Listed here are 12 crystals that contain sulfur with their maximum zone-centre phonon frequency without LO shift, band gap, elastic constant C12 and mean nearest-neighbour distance. The values were calculated with PBEsol, using GPAW.

| crystal | max. phonon at Γ, no LO shift (cm⁻¹) | band gap (eV) | C12 (GPa) | mean nearest-neighbour distance (Å) |
|---|---|---|---|---|
| HgPb2TeS2 (P3m1) | 219.34 | 0.0 | 53.03 | 2.73 |
| Cd4TeSeS2 (P3m1) | 285.00 | 0.0 | 44.80 | 2.57 |
| Zn2SeS (P-4m2) | 287.14 | 1.6 | 34.49 | 2.36 |
| Zn3TeS2 (I-4m2) | 304.21 | 1.1 | 31.90 | 2.39 |
| ZnS (wurtzite) | 337.38 | 2.2 | 60.48 | 2.32 |
| WS3 (ReO3 type) | 378.78 | 0.0 | 37.20 | 2.32 |
| TiAg4S4 (I-42m) | 390.98 | 1.2 | 55.53 | 2.40 |
| Mg3Zn3Se2S4 (P3m1) | 397.48 | 1.7 | 50.48 | 2.39 |
| CaMoS4 (I4_1/a) | 480.39 | 0.4 | 34.70 | 2.31 |
| CdAg2SiS4 (I-42m) | 498.17 | 0.9 | 62.24 | 2.29 |
| KNa2PS4 (I-42m) | 530.97 | 2.4 | 15.77 | 2.38 |
| LiAlS2 (P3m1) | 563.00 | 1.4 | 40.66 | 2.23 |

Across the table, the elastic constant C12 does not follow the band gap in any evident way. Band gaps calculated with PBEsol are usually smaller than measured ones.